Formation energy and Young's modulus computed for a set of crystals that contain titanium

We calculated the formation energy and Young's modulus of 14 crystals that contain titanium with PET-OMat-S. The runs were done in UPET. The table below collects the results.

| crystal | structure | formation energy (eV/atom) | Young's modulus (GPa) |
|---|---|---|---|
| HfTi3ZnAu | Cm | -0.272 | 125.95 |
| TiNb2C3 | Immm | -0.669 | 419.06 |
| TiNbCu2 | Pmmm | 0.017 | 109.41 |
| TiV3Mo8 | P-4m2 | 0.274 | 134.55 |
| HfTiFe4 | F-43m | -0.305 | 170.20 |
| Ti3Mo4 | C2/m | -0.098 | 113.65 |
| ZrTiSiGe | P2_1 | -0.757 | 188.42 |
| Ti4MoAs4C | P3m1 | -0.539 | 156.42 |
| HfTi2Nb3C6 | C2/m | -0.741 | 424.38 |
| Ti3Nb2WN6 | Cmmm | -1.154 | 266.44 |
| HfTi2CN2 | Immm | -1.507 | 395.72 |
| TiAgRu2 | I-4m2 | 0.074 | 169.00 |
| ZrTiNb2N4 | R3m | -1.348 | 297.88 |
| ZrTiAs2 | P3m1 | -1.022 | 165.45 |

A higher formation energy usually goes with a lower Young's modulus in this set. TiNb2C3 and Ti3Nb2WN6 run against this trend. TiNb2C3 has the higher formation energy (-0.669 eV/atom against -1.154 eV/atom). Yet its Young's modulus is higher (419.06 GPa against 266.44 GPa). Averaged over the 4 crystals that contain carbon, the Young's modulus is 348.89 GPa. The other crystals give a mean of 174.09 GPa.